Computed Poisson's ratio, mean nearest-neighbour distance and elastic constant C33 of crystals of three elements

We calculated the Poisson's ratio, mean nearest-neighbour distance and elastic constant C33 of 8 crystals of three elements with EAM. The calculations were run in LAMMPS 22 Jul 2025, and the results are collected in the table below.

```
crystal            Poisson's ratio  mean nearest-neighbour distance (Å)  C33 (GPa)
Co2NiCu (R3m)               0.3135                                 2.50     293.04
Fe2Ni9Pt (P4/mmm)           0.3229                                 2.49     211.73
FeCoNi2 (P4/mmm)            0.3251                                 2.50     197.05
FeCo2Ni (I4/mmm)            0.3443                                 2.51     183.65
CoNiPd4 (P4/nmm)            0.3622                                 2.63     217.35
Fe2Co3Pt3 (P4mm)            0.3729                                 2.50     184.79
CoCu2Ag (P3m1)              0.3811                                 2.57     232.61
TiPdPt2 (P4mm)              0.3903                                 2.76     208.02
```

Broadly, the Poisson's ratio follows the mean nearest-neighbour distance: a larger mean nearest-neighbour distance mostly goes with a higher Poisson's ratio. Compare FeCo2Ni with Fe2Co3Pt3: the mean nearest-neighbour distance of FeCo2Ni is larger (2.51 Å against 2.50 Å), while its Poisson's ratio is lower (0.3443 against 0.3729). This runs against the tendency. The highest Poisson's ratio in the table belongs to TiPdPt2 (0.3903). The lowest Poisson's ratio belongs to Co2NiCu (0.3135). Of the crystals listed, 5 contain nickel. Their mean Poisson's ratio is 0.3336, while that of the others is 0.3814.